The table below lists the maximum atomic spin moment, volume per atom and formation energy of 17 crystals of space group Pmmn, calculated with PBE+U in VASP.

```
crystal     max. spin moment of an atom (μB)  volume per atom (Å³)  formation energy (eV/atom)
MnCu2O3                                 4.57                 11.24                       −1.25
NaMnCoO4                                3.14                 11.54                       −1.77
NaLiMn4O8                               3.88                 12.06                       −1.99
CaCrFeO4                                4.25                 12.35                       −2.45
Li5GdO4                                 6.85                 12.42                       −2.38
NaV2O4                                  1.84                 12.74                       −2.42
CaTi2Cr2O9                              2.09                 12.77                       −2.82
KMnCoO4                                 3.17                 12.99                       −1.79
CaCr3O7                                 2.30                 13.13                       −2.15
MnAu2O3                                 4.62                 13.73                       −0.77
SrCr3O7                                 2.38                 13.98                       −2.15
V4Tl3O8                                 1.86                 14.96                       −1.99
BaCr3O7                                 2.38                 15.19                       −2.16
CsVF4                                   1.89                 17.66                       −3.23
K4NaMnO4                                3.81                 19.55                       −1.56
GdIn3Cu3                                6.94                 19.86                       −0.19
CrTl5O4                                 2.01                 25.92                       −1.07
```

- Of the crystals in the table, CrTl5O4 has the largest volume per atom (25.92 Å³) and MnCu2O3 the smallest (11.24 Å³).
- No clear connection between the volume per atom and the maximum atomic spin moment can be discerned in these data.
- CaCrFeO4 and Li5GdO4 have nearly the same volume per atom (12.35 Å³ and 12.42 Å³), yet their maximum atomic spin moment differs clearly (4.25 μB against 6.85 μB).